Calculated mean nearest-neighbour distance, shear modulus, formation energy and longitudinal speed of sound for crystals of three elements

For 15 crystals of three elements the mean nearest-neighbour distance, shear modulus, formation energy and longitudinal speed of sound were computed with PET-OMAD-S, using UPET 0.3.1, and the results are listed below.

| crystal | structure | mean nearest-neighbour distance (Å) | shear modulus (GPa) | formation energy (eV/atom) | longitudinal speed of sound (km/s) |
|---|---|---|---|---|---|
| Si6SnC3 | Cm | 1.93 | 63.3 | 0.4006 | 7.3 |
| Si4GeC | C222_1 | 2.08 | 72.0 | 0.0850 | 7.9 |
| Cd2As3P | C2 | 2.43 | 20.9 | −0.0483 | 3.6 |
| Al2SbP | R-3m | 2.60 | 34.9 | −0.1712 | 5.3 |
| ZnHg5Te6 | P31m | 2.74 | 13.5 | −0.1752 | 2.8 |
| GeSn4Te5 | I4 | 2.99 | 20.2 | −0.2502 | 3.1 |
| Ga2AsP | P-4m2 | 2.39 | 40.9 | −0.3505 | 5.1 |
| La2Y2Si3 | P-6m2 | 2.76 | 11.3 | −0.3772 | 4.0 |
| TaNbAs2 | Cm | 2.60 | 58.7 | −0.4321 | 4.8 |
| Pt4SiGe | C2/m | 2.45 | 53.1 | −0.5704 | 4.2 |
| ZrSiN2 | P4/mmm | 2.22 | 79.5 | −0.7687 | 7.3 |
| Ti3Ta3Si4 | Amm2 | 2.50 | 112.6 | −0.7988 | 6.1 |
| Hf2TaC3 | P-3m1 | 2.26 | 173.5 | −0.9529 | 6.0 |
| Sc5InN6 | C2/m | 2.22 | 135.6 | −1.7044 | 8.6 |
| Zr2HfN3 | Cmcm | 2.24 | 142.6 | −1.9657 | 6.8 |

- Sc5InN6 has the highest longitudinal speed of sound, at 8.6 km/s, while ZnHg5Te6 has the lowest, at 2.8 km/s.
- Crystals with a larger mean nearest-neighbour distance tend to have a lower longitudinal speed of sound, though this is a tendency rather than a strict rule.
- The trend does not hold everywhere. Al2SbP has a larger mean nearest-neighbour distance than Cd2As3P (2.60 Å vs. 2.43 Å), and still its longitudinal speed of sound (5.3 km/s) is higher than that of Cd2As3P (3.6 km/s).
- Splitting the table helps here: the 3 crystals that contain nitrogen average 7.6 km/s in longitudinal speed of sound, the others 5.0 km/s.